The table lists 9 crystals that contain sodium. For each crystal it gives the Fermi velocity, density of states near the Fermi level and minimum optical phonon frequency. All values were calculated with PBEsol in VASP 6.6.1.

| crystal | structure | mean Fermi velocity (×10⁵ m/s) | DOS within 0.2 eV of the Fermi level (states/eV per atom) | min. optical phonon at Γ (cm⁻¹) |
|---|---|---|---|---|
| NaGa2 | I4/mmm | 9.7 | 0.280 | 80.03 |
| Na3Cd | Fm-3m | 8.3 | 0.441 | 74.53 |
| NaMg | Pmmn | 8.3 | 0.444 | 70.50 |
| Na2HgSn | F-43m | 8.1 | 0.157 | 75.97 |
| NaAu2Sb | Heusler | 7.7 | 0.320 | 44.56 |
| Na2InPb | F-43m | 6.5 | 0.620 | 69.73 |
| Na3In | Fm-3m | 6.4 | 0.570 | 85.88 |
| NaScCdHg | P4mm | 3.9 | 0.745 | 72.21 |
| NaVS2 | R-3m | 0.8 | 1.050 | 147.78 |

The Fermi velocity mostly falls as the density of states near the Fermi level grows. A few crystals may break this pattern. NaMg and NaAu2Sb go against this tendency. NaMg has the higher density of states near the Fermi level, 0.444 states/eV per atom against 0.320 states/eV per atom. Yet its Fermi velocity is higher, 8.3 ×10⁵ m/s against 7.7 ×10⁵ m/s. NaVS2 has the highest density of states near the Fermi level in the table, at 1.050 states/eV per atom. Na2HgSn has the lowest, at 0.157 states/eV per atom.